## Density and mean nearest-neighbour distance computed for crystals of four elements

For 6 crystals of four elements we compute the density and mean nearest-neighbour distance with PBEsol0, using the unnamed plane-wave code, and collect the results in the table below. The mean atomic mass does not come from the calculations. It follows directly from the formula.

| crystal | density (g/cm³) | mean nearest-neighbour distance (Å) | mean atomic mass (u) |
|---|---|---|---|
| HfZn2SnO6 (R3) | 7.8 | 2.020 | 52 |
| In2CuSbSe2 (I-4m2) | 5.9 | 2.557 | 95 |
| In2CuAsSe2 (I-4m2) | 5.8 | 2.508 | 88 |
| Ga2In2Sb3As (Pmm2) | 5.7 | 2.624 | 101 |
| ZnCu2GeSe4 (I-42m) | 5.7 | 2.387 | 73 |
| Ga2In2AsP3 (Pmm2) | 4.9 | 2.421 | 67 |

Crystals with a larger mean nearest-neighbour distance mostly have a higher mean atomic mass as well. One exception concerns Ga2In2AsP3 and ZnCu2GeSe4: Ga2In2AsP3 has the larger mean nearest-neighbour distance, 2.421 Å compared with 2.387 Å, but its mean atomic mass, 67 u, is lower than the 73 u of ZnCu2GeSe4. Ga2In2Sb3As shows the largest mean nearest-neighbour distance in the table (2.624 Å), while HfZn2SnO6 shows the smallest (2.020 Å).